## Table of ionisation energy and electron affinity for films that contain silicon

Listed are 10 films that contain silicon. For each, ionisation energy and electron affinity were calculated with r2SCAN, using VASP. Crystal structures were relaxed with PBE before these calculations.

```
crystal,crystal structure,film,ionisation energy (eV),electron affinity (eV)
SiO2(110),I-4,12.5 Å,8.5,4.2
HfSiO4(110),I4_1/amd,4.7 Å,8.2,3.8
Si3N4(0001),P6_3/m,7.3 Å,6.0,3.7
CdSiAs2(110),I-42d,6.3 Å,5.3,4.7
SiC3(11-20),R3m,8.5 Å,5.0,5.0
Si3GeC2(100),C2,15.2 Å,4.9,4.8
SiSn(100),Pmm2,"10.7 Å, H-capped",4.7,3.6
VCoSi(110),–,"12 Å, Si at the surface",4.5,4.4
HfSiTe(100),P4/nmm,5.5 Å,4.4,4.4
TiNiSi(110),half-Heusler,9.9 Å,4.2,4.1
```

Among the crystals listed, ionisation energy is highest for SiO2(110) and lowest for TiNiSi(110), with 8.5 eV and 4.2 eV respectively. There is no evident relation between ionisation energy and electron affinity among these crystals.